**Calculated defect formation energy, maximum gap near the Fermi level and maximum shift of a host atom of point defects in crystals that contain yttrium**

For 7 point defects in crystals that contain yttrium, the table reports defect formation energy, maximum gap near the Fermi level and maximum shift of a host atom as obtained from calculations with r2SCAN. These calculations were carried out in the unnamed plane-wave code.

| crystal | crystal structure | defect | defect formation energy (eV) | max. gap near the Fermi level (eV) | max. shift of a host atom (Å) |
|---|---|---|---|---|---|
| LaLuY2O6 | P3m1 | La-on-Y antisite (4-fold site), cell of 30 atoms | 0.60 | 4.204 | 0.088 |
| YScAlGaN4 | Pm | N vacancy (next to 2 Ga, 1 Sc and 1 Y), cell of 31 atoms | 3.16 | 0.696 | 0.120 |
| YNbO4 | P2/c | Cu interstitial, cell of 25 atoms | 4.11 | 1.716 | 0.156 |
| Y2Sc2InN5 | C2/m | H interstitial, cell of 31 atoms | 1.00 | 1.221 | 0.265 |
| YSc2Ga2N5 | R-3m | H interstitial, cell of 31 atoms | 1.24 | 1.440 | 0.285 |
| Y4Te4SeS | Imm2 | Se-on-Te antisite (5-fold site), cell of 30 atoms | -0.49 | 1.018 | 0.429 |
| YAlO3 | R32 | Y interstitial, cell of 41 atoms | 3.47 | 2.707 | 1.145 |

At 1.145 Å, the maximum shift of a host atom of the Y interstitial in YAlO3 is the largest in the set. At 0.088 Å, that of the La-on-Y antisite in LaLuY2O6 is the smallest. The maximum gap near the Fermi level and the maximum shift of a host atom do not appear to be related in any clear way in these data. Each defect is taken as neutral. Its energy is defined for atoms exchanged with the pure elements.